The minimum direct gap, lattice parameter a and formation energy of crystals of space group I-4m2 that contain hydrogen from calculation

For each of 8 crystals of space group I-4m2 that contain hydrogen, the table gives the minimum direct gap, lattice parameter a and formation energy as calculated with PBE in VASP.

```
crystal   minimum direct gap (eV)   a (Å)  formation energy (eV/atom)
AlTlH4                        3.5  6.8086                      0.1402
NaAgPdH4                      0.9  5.1559                     -0.0223
NaAlH4                        2.3  6.6494                     -0.0544
KAlH4                         4.1  6.9074                     -0.1461
RbAlH4                        4.3  7.0686                     -0.1614
CsAlH4                        4.5  7.2821                     -0.1878
KNaPdH4                       2.3  5.6525                     -0.2485
NaLiPdH4                      2.3  5.1183                     -0.2558
```

Where the lattice parameter a is larger, the minimum direct gap is mostly larger too. The tendency does not hold for NaAgPdH4 and NaLiPdH4. With 5.1559 Å against 5.1183 Å, NaAgPdH4 has the larger lattice parameter a, but its minimum direct gap, 0.9 eV, is smaller than that of NaLiPdH4, 2.3 eV. The lattice parameter a is largest for CsAlH4 (7.2821 Å) and smallest for NaLiPdH4 (5.1183 Å). The 3 crystals that contain palladium have a mean lattice parameter a of 5.3089 Å, the others a mean of 6.9432 Å.